**Table of minimum direct gaps, crystals that contain zinc**

For 7 crystals that contain zinc, the minimum direct gaps were calculated in GPAW 26.7.0 with HSE06@PBE. The results are tabulated here. Before these calculations, each structure was relaxed with PBE+D3(BJ). Unlike the other columns, the mean atomic mass follows directly from the formula.

```
crystal          minimum direct gap (eV)  mean atomic mass (u)
ZnCl2 (Pna2_1)                       5.4                  45.4
ZnCdCl4 (P2/m)                       5.0                  53.3
ZnGa2S4 (P-42m)                      3.2                  47.6
ZnSnS2 (Cm)                          2.1                  62.1
Zn2PI (R3m)                          1.8                  72.2
ZnCdSnO3 (P4mm)                      1.4                  57.4
ZnSnTeSe (R3m)                       0.9                  97.7
```

ZnCl2 has the largest minimum direct gap in the table (5.4 eV), and ZnSnTeSe has the smallest minimum direct gap (0.9 eV). Where the minimum direct gap is larger, the mean atomic mass is usually lower. ZnCdCl4 has a larger minimum direct gap than ZnGa2S4 (5.0 eV against 3.2 eV). Its mean atomic mass is nevertheless higher: 53.3 u against 47.6 u. Mean minimum direct gap: 1.5 eV for the 3 crystals that contain tin, 3.9 eV for the rest.